Crystals of space group P3m1: minimum optical phonon frequency and formation energy

The following table presents calculated values of the minimum optical phonon frequency and formation energy for 9 crystals of space group P3m1. The calculations were performed in UPET with PET-OMat-S.

| crystal | min. optical phonon at Γ (cm⁻¹) | formation energy (eV/atom) |
|---|---|---|
| MgBeCd2S4 | 34.93 | -0.8409 |
| MgZn3SeS3 | 44.34 | -0.9262 |
| HfAl2W3C2 | 55.35 | -0.2191 |
| Al2B2SbN3 | 38.16 | -0.3872 |
| HfC | -162.41 | -0.0102 |
| ZrCrMo4N6 | 90.54 | -0.6058 |
| Zn5Hg3Se8 | 17.21 | -0.4884 |
| LaZnAuBi2 | 43.88 | -0.4297 |
| VMnSbAs | 145.90 | -0.1344 |

- For the crystals considered here, the minimum optical phonon frequency and the formation energy vary largely independently of each other.
- A similar minimum optical phonon frequency, 44.34 cm⁻¹ for MgZn3SeS3 and 43.88 cm⁻¹ for LaZnAuBi2, does not imply a similar formation energy: the values are -0.9262 eV/atom and -0.4297 eV/atom.
- The highest formation energy in the table belongs to HfC, at -0.0102 eV/atom, while the lowest is that of MgZn3SeS3, at -0.9262 eV/atom.

The negative entries in the table below are to be read as imaginary frequencies, which show that the structure, as given, is not dynamically stable. These results do not indicate whether all of the crystals can be made. Some of them remain purely theoretical.